Table of density of states near the Fermi level and work function for films with (010) faces

The table lists 8 films with (010) faces. For each, it gives the density of states near the Fermi level and work function. The values were calculated with PBE in CP2K. The crystal structures had been relaxed with PBEsol before these calculations.

```
crystal          crystal structure    film  DOS within 0.2 eV of the Fermi level (states/eV per atom)  work function (eV)
Zr2GaBi(010)                  Amm2   5.9 Å                                                        1.1               3.836
InSn(010)                     C2/m   8.5 Å                                                        0.6               3.940
HfTi3N2(010)                  Amm2   3.5 Å                                                        0.8               3.542
TiNbSi4(010)                  Amm2   5.3 Å                                                        0.7               4.651
CoNiB2(010)                   Amm2   8.6 Å                                                        0.5               4.877
Al2CoCu(010)                Pmn2_1   9.4 Å                                                        0.6               4.452
CaZrCo4Si4(010)               C2/m   5.7 Å                                                        0.8               4.176
IrRuGe2(010)                Pmn2_1  17.6 Å                                                        0.5               4.772
```

Work function and density of states near the Fermi level tended to move in opposite directions. A larger work function usually came with a lower density of states near the Fermi level. The tendency failed for TiNbSi4(010) and InSn(010). TiNbSi4(010) had a larger work function (4.651 eV against 3.940 eV). But its density of states near the Fermi level of 0.7 states/eV per atom was higher than the 0.6 states/eV per atom of InSn(010).